Using GPAW 26.7.0, the maximum atomic spin moment and mean nearest-neighbour distance of 12 sheets that contain oxygen were calculated with PBEsol. The results are tabulated below.

<table>
<tr><th>crystal</th><th>max. spin moment of an atom (μB)</th><th>mean nearest-neighbour distance (Å)</th></tr>
<tr><td>CoO2</td><td>0.8</td><td>1.8612</td></tr>
<tr><td>MoSiGe2O6</td><td>1.6</td><td>1.8646</td></tr>
<tr><td>Mn2GeO2</td><td>2.7</td><td>1.8891</td></tr>
<tr><td>HfTiV2O8</td><td>1.0</td><td>1.9597</td></tr>
<tr><td>CuSnO2</td><td>0.2</td><td>2.0030</td></tr>
<tr><td>TiCoBr2O2</td><td>2.4</td><td>2.1295</td></tr>
<tr><td>TiNiBr2O2</td><td>1.4</td><td>2.1317</td></tr>
<tr><td>TiMnBr2O2</td><td>4.2</td><td>2.1660</td></tr>
<tr><td>Cr4SBr4O3</td><td>2.8</td><td>2.1747</td></tr>
<tr><td>Cr2SBr2O</td><td>2.8</td><td>2.2676</td></tr>
<tr><td>Cr4S3Br4O</td><td>2.8</td><td>2.2831</td></tr>
<tr><td>Sr2FeI2O2</td><td>3.1</td><td>2.5468</td></tr>
</table>

- At the top of the range in maximum atomic spin moment stands TiMnBr2O2 with 4.2 μB. At the bottom stands CuSnO2 with 0.2 μB.
- Where the mean nearest-neighbour distance is larger, the maximum atomic spin moment is usually larger too.
- An exception is seen for CuSnO2 and MoSiGe2O6: CuSnO2 has the larger mean nearest-neighbour distance of the two (2.0030 Å against 1.8646 Å), yet its maximum atomic spin moment is smaller (0.2 μB against 1.6 μB).
- A second departure is seen between TiNiBr2O2 and Mn2GeO2. The mean nearest-neighbour distance is larger for TiNiBr2O2 (2.1317 Å) than for Mn2GeO2 (1.8891 Å), whereas the maximum atomic spin moment is smaller for TiNiBr2O2 (1.4 μB) than for Mn2GeO2 (2.7 μB).
- Among the listed crystals, 6 contain bromine. Their mean maximum atomic spin moment is 2.7 μB, compared with 1.6 μB for the rest.